For 6 crystals of space group P4mm that contain mercury, the lattice parameter a and density were calculated with PBEsol. The calculations were run in GPAW, and the results are collected in the table. No calculation is needed for the mean atomic mass, which is given by the formula.

| crystal | a (Å) | mean atomic mass (u) | density (g/cm³) |
|---|---|---|---|
| ZnCrFeHg | 3.1020 | 93.5 | 10.571 |
| LiGa3Hg3Bi | 4.1777 | 128.4 | 9.938 |
| HgSn2Pb2Te5 | 4.3717 | 149.0 | 8.181 |
| Mn3Al5Cu3Hg | 2.8275 | 57.6 | 7.155 |
| NaScCdHg | 3.4736 | 95.2 | 7.021 |
| Mg2ZnHgO4 | 2.9896 | 47.3 | 6.957 |

Crystals with a larger lattice parameter a tend to have a higher mean atomic mass as well. An exception is found for Mg2ZnHgO4 and Mn3Al5Cu3Hg: the lattice parameter a of Mg2ZnHgO4 is larger (2.9896 Å against 2.8275 Å), yet its mean atomic mass is lower (47.3 u against 57.6 u).